Calculated gap between filled and empty levels and maximum atomic spin moment of point defects in crystals that contain silicon

For 7 point defects in crystals that contain silicon, the table gives the gap between filled and empty levels and maximum atomic spin moment obtained from PBEsol calculations in Quantum ESPRESSO.

```
crystal     crystal structure                                      defect  gap between filled and empty levels (eV)  max. spin moment of an atom (μB)
Li2TiSiO5              P4/nmm                Si vacancy, cell of 35 atoms                                      1.04                               0.8
Si3Ge2SnN8                 Pm                                     4.17% C                                      0.83                               0.4
Si3Ge3N8                  P-6                                     12.5% C                                      0.12                               0.4
YScSiO5                    C2  middle pair of F dopants, cell of 32 atoms                                      0.00                               0.3
Mg2SiGeN4                P2_1                   B-doped, cell of 32 atoms                                      0.00                               0.1
SiGeO4                     Cm                                       25% B                                      0.10                               0.2
Si3N4                   I-43d                 N vacancy, cell of 27 atoms                                      0.00                               0.0
```

Taken over the whole table, a larger gap between filled and empty levels is mostly found together with a larger maximum atomic spin moment. Compare YScSiO5 (middle pair of F dopants) and SiGeO4 with 25% B. Although the maximum atomic spin moment of YScSiO5 (middle pair of F dopants) is larger (0.3 μB against 0.2 μB), its gap between filled and empty levels (0.00 eV) is smaller than the 0.10 eV of SiGeO4 with 25% B.